# Computed mean nearest-neighbour distances for crystals that contain magnesium

For 8 crystals that contain magnesium, the mean nearest-neighbour distances were calculated in UPET 0.3.1 with PET-MAD-S 1.6, and the table collects the results. The mean atomic mass was derived from the formula rather than computed.

```
crystal	structure	mean nearest-neighbour distance (Å)	mean atomic mass (u)
Na2MgC2O6	R-3	1.546	17.30
Mg3P2	Pn-3m	2.594	26.97
LiMg2Ga	Heusler	2.861	31.32
Mg3As2	P-3m1	2.665	44.55
MgZn	CsCl type	2.816	44.84
MgWS4	P2/c	2.324	56.06
Ba2MgWO6	Fm-3m	2.137	57.88
Mg4Te3Se	P3m1	2.711	69.87
```

The mean nearest-neighbour distance and the mean atomic mass did not appear to be related in any clear way here. The smallest mean nearest-neighbour distance in the table belonged to Na2MgC2O6 (1.546 Å), the largest to LiMg2Ga (2.861 Å). Mg3As2 and Mg4Te3Se had nearly the same mean nearest-neighbour distance, 2.665 Å and 2.711 Å, but clearly different mean atomic mass: 44.55 u against 69.87 u.